The table lists bulk modulus, maximum zone-centre phonon frequency without LO shift and Young's modulus for 14 crystals that contain nickel, calculated with MACE-MPA-0 in MACE.

| crystal | bulk modulus (GPa) | max. phonon at Γ, no LO shift (cm⁻¹) | Young's modulus (GPa) |
|---|---|---|---|
| Ni5Au2 (C2/m) | 164 | 210.5 | 156.67 |
| NiIrRu2 (P3m1) | 289 | 225.2 | 379.21 |
| Ni2CuIr (Pmmm) | 207 | 226.9 | 231.11 |
| Fe2Ni3Pt3 (Pmmm) | 213 | 227.4 | 239.90 |
| Mn2Ni3Pd3 (P-4m2) | 157 | 229.7 | 180.20 |
| NiPt2Ge2 (Amm2) | 154 | 229.7 | 134.14 |
| Ni3CuSn2 (P-6m2) | 130 | 230.5 | 72.87 |
| Ni7Ru (Fm-3m) | 217 | 256.2 | 253.58 |
| Co3Ni (P2/m) | 210 | 264.3 | 254.97 |
| CeNi4Sn (Cmmm) | 127 | 296.8 | 136.88 |
| KNi2Sb2P2 (Immm) | 44 | 313.1 | 41.40 |
| Zr4Ni4Si3Ge (Pm) | 154 | 362.7 | 207.29 |
| CoNi2RuSi4 (Pm) | 169 | 383.6 | 216.92 |
| NiF2 (rutile) | 101 | 468.9 | 89.80 |

The Young's modulus is highest for NiIrRu2, at 379.21 GPa, and lowest for KNi2Sb2P2, at 41.40 GPa. In most cases, the bulk modulus increases as the Young's modulus does.

One exception is Zr4Ni4Si3Ge compared with Ni5Au2: its Young's modulus is higher (207.29 GPa against 156.67 GPa), but its bulk modulus is lower (154 GPa against 164 GPa). The mean Young's modulus is 283.24 GPa for the 3 crystals that contain ruthenium and 158.66 GPa for the remainder.